Values of longitudinal speed of sound, transverse speed of sound and formation energy in a set of crystals that contain tellurium

For 9 crystals that contain tellurium, the longitudinal speed of sound, transverse speed of sound and formation energy were calculated with PBE using the unnamed code, and the results are collected below.

\begin{tabular}{lrrr}
\hline
crystal & longitudinal speed of sound (km/s) & transverse speed of sound (km/s) & formation energy (eV/atom) \\
\hline
Ge3TeS2 (P-3m1) & 4.78 & 2.94 & -0.14 \\
Sn4Te2SeS5 (Cm) & 3.33 & 1.86 & -0.28 \\
Sn3Te2S (P-3m1) & 3.67 & 2.13 & -0.31 \\
CdSn2Te2Se (P3m1) & 3.18 & 1.60 & -0.33 \\
ZnCdTe2 (R3m) & 3.32 & 1.75 & -0.44 \\
CdPb2TeSe2 (Immm) & 3.06 & 1.57 & -0.46 \\
Zn3PbTe2SeS (Cm) & 3.09 & 1.54 & -0.46 \\
Cd3TeSeS (Cm) & 3.45 & 1.67 & -0.56 \\
KBiTe2 (R-3m) & 2.82 & 1.61 & -0.63 \\
\hline
\end{tabular}

The highest formation energy in the table belongs to Ge3TeS2 (-0.14 eV/atom), the lowest formation energy to KBiTe2 (-0.63 eV/atom). The longitudinal speed of sound is usually higher where the formation energy is higher. The trend does not hold for CdSn2Te2Se and Cd3TeSeS, among others: CdSn2Te2Se has the higher formation energy of the two (-0.33 eV/atom against -0.56 eV/atom) but a lower longitudinal speed of sound (3.18 km/s against 3.45 km/s).